Outward shift of the neighbours and defect formation energy of germanium vacancies from calculation

For this numerical experiment the outward shift of the neighbours and defect formation energy of 12 germanium vacancies were calculated with PET-MAD-S 1.6, using UPET 0.3.1, and the results are collected in the following table.

```
crystal    crystal structure                                                                              defect  mean outward shift of neighbours (Å)  defect formation energy (eV)
Si3Ge                   P3m1              Ge vacancy, −1.5% biaxial strain in the (0001) plane, cell of 35 atoms                                  -0.3                           3.9
ZnGeAs2                I-42d                                                        Ge vacancy, cell of 31 atoms                                  -0.1                           3.3
SiGe5                   Imm2                                Ge vacancy (next to 2 Ge and 2 Si), cell of 29 atoms                                  -0.3                           3.1
Si3Ge2C                 P3m1                                          Ge vacancy (site 1 of 2), cell of 23 atoms                                  -0.3                           2.4
Si3Ge5Sn2               Imm2                                          Ge vacancy (site 2 of 3), cell of 29 atoms                                  -0.4                           2.2
Si3Ge4Sn               P-43m                                                        Ge vacancy, cell of 31 atoms                                  -0.4                           2.2
GeSn             zinc blende                                                        Ge vacancy, cell of 31 atoms                                  -0.4                           1.8
SiGe2C                 P-4m2                                                        Ge vacancy, cell of 31 atoms                                  -0.1                           1.7
GeP                        –                                   Ge vacancy (site 3 of 3), sheet, cell of 35 atoms                                  -0.7                           1.7
Ge7Sn5                    C2                                          Ge vacancy (site 1 of 4), cell of 23 atoms                                  -0.1                           1.4
Ge                       R-3  Ge vacancy (site 1 of 2), +1% biaxial strain in the (0001) plane, cell of 31 atoms                                   0.0                           1.3
SiGe2Pb                P-4m2                                                        Ge vacancy, cell of 31 atoms                                  -0.3                           1.2
```

No evident connection between the defect formation energy and the outward shift of the neighbours can be read from the table. The defect formation energy of the Ge vacancy in Si3Ge, 3.9 eV, is the highest in the set, whereas that of the Ge vacancy in SiGe2Pb, 1.2 eV, is the lowest. All defects considered are neutral, with energies given for atoms exchanged with the pure elements.